Below are 17 crystals of space group P3m1 that contain tin with their Drude plasma energy, volume per atom, density and basal-plane product of resistivity and mean free path. The values come from calculations with r2SCAN, run in the unnamed plane-wave code.

```
crystal    Drude plasma energy (eV)  volume per atom (Å³)  density (g/cm³)  basal-plane product of resistivity and mean free path (×10⁻¹⁶ Ω m²)
NiAuPdSn                        4.8                 18.09           11.034                                                                 11.7
AuPd2SnSb                       5.4                 19.81           10.900                                                                 12.7
AgAuPdSn2                       5.8                 20.62           10.449                                                                 12.4
NiAuSnSb                        5.9                 19.90           10.351                                                                 10.3
CuAuPdSn2                       6.0                 19.03           10.547                                                                 11.6
GaAuPd2Sn                       6.1                 18.40           10.800                                                                  9.8
AgPdSnSb                        6.2                 22.09            8.546                                                                 10.6
InAuPd2Sn                       6.3                 19.31           11.064                                                                 10.1
AgAuPd2Sn                       6.3                 18.88           11.192                                                                 10.0
CuAuPd2Sn                       6.3                 17.87           11.005                                                                  9.7
AuPdSnSb                        6.4                 21.78           10.368                                                                 10.7
CuPdSnSb                        6.9                 19.62            8.684                                                                  9.6
InNiAuSn                        7.0                 19.54           10.391                                                                  7.7
InAuPdSn                        7.1                 21.21           10.509                                                                  8.6
InAu2SnSb                       7.5                 24.46           10.172                                                                 10.2
CuAgSn2                         8.3                 20.81            8.158                                                                  8.1
Cu2AuSn                         8.4                 16.80           10.939                                                                  8.3
```

The Drude plasma energy and the basal-plane product of resistivity and mean free path tend to move in opposite directions. A higher Drude plasma energy mostly goes with a smaller basal-plane product of resistivity and mean free path. The tendency does not hold for AuPdSnSb and GaAuPd2Sn. The Drude plasma energy of AuPdSnSb is higher (6.4 eV, against 6.1 eV for GaAuPd2Sn). Its basal-plane product of resistivity and mean free path is larger (10.7 ×10⁻¹⁶ Ω m², against 9.8 ×10⁻¹⁶ Ω m²). Compare also InAu2SnSb with CuAuPd2Sn. InAu2SnSb has the higher Drude plasma energy of the two (7.5 eV and 6.3 eV). Even so, the basal-plane product of resistivity and mean free path of InAu2SnSb is larger: 10.2 ×10⁻¹⁶ Ω m², against 9.7 ×10⁻¹⁶ Ω m² for CuAuPd2Sn. The Drude plasma energy ranges from 4.8 eV for NiAuPdSn to 8.4 eV for Cu2AuSn. Consider CuPdSnSb 6.9 eV, AgPdSnSb 6.2 eV, AuPdSnSb 6.4 eV. One element goes down a group from each crystal to the next. The Drude plasma energy does not change in one direction. Split the table into the 12 crystals that contain palladium and the rest. The mean Drude plasma energy is 6.1 eV for the first group and 7.4 eV for the second. Some of these crystals exist only on paper. Calculations of this kind do not show which ones can be made.